**Mean nearest-neighbour distance and surface energy across a set of films with (100) faces**

For 12 films with (100) faces the table gives mean nearest-neighbour distance and surface energy. The numbers were calculated with MACE-MPA-0, run in MACE.

```
crystal         crystal structure    film  mean nearest-neighbour distance (Å)  surface energy (J/m²)
NiPb3P4(100)                I-42m   5.9 Å                               2.3883                  0.072
MgSn(100)                    Pmmn   8.9 Å                               2.9691                  0.527
Ta2O5(100)                   Cmmm   5.8 Å                               1.9248                  0.600
Al5Ag(100)                   C2/m  21.0 Å                               2.8287                  0.705
Al6Ag(100)                   C2/m   8.7 Å                               2.7825                  0.948
CaCoNiAs2(100)              I-4m2   6.0 Å                               2.4295                  0.966
Si9C(100)                    Imm2   3.7 Å                               2.0966                  0.975
MnCoGe2(100)                 C2/m   5.5 Å                               2.4197                  1.474
YSc2In2N5(100)               C2/m  14.2 Å                               2.2239                  1.494
VAl3(100)                  I4/mmm   3.7 Å                               2.5997                  1.659
Ru2Si(100)                   Pnma  10.5 Å                               2.4580                  2.445
NbW2Mo3(100)                 C2/m  14.2 Å                               2.7032                  3.811
```

Knowing the surface energy here tells you little about the mean nearest-neighbour distance.